The table below lists the density and lattice parameter c of 6 crystals of space group P3m1 that contain nitrogen, all calculated with vdW-DF-cx in VASP.

| crystal | density (g/cm³) | c (Å) |
|---|---|---|
| InBN2 | 6.1 | 5.21 |
| ScGaN2 | 4.6 | 5.24 |
| InAlN2 | 5.4 | 5.47 |
| GaInN2 | 6.5 | 5.52 |
| TaWN2 | 13.2 | 6.21 |
| WMoN2 | 11.0 | 6.36 |

- There is a tendency for the lattice parameter c and the density to rise together: crystals with a larger lattice parameter c usually have a higher density.
- ScGaN2 and InBN2 go against this. Although ScGaN2 has the larger lattice parameter c of the two (5.24 Å and 5.21 Å), its density of 4.6 g/cm³ is lower than the 6.1 g/cm³ of InBN2.
- Averaged over the 3 crystals that contain indium, the lattice parameter c is 5.40 Å, compared with 5.94 Å for the remaining crystals.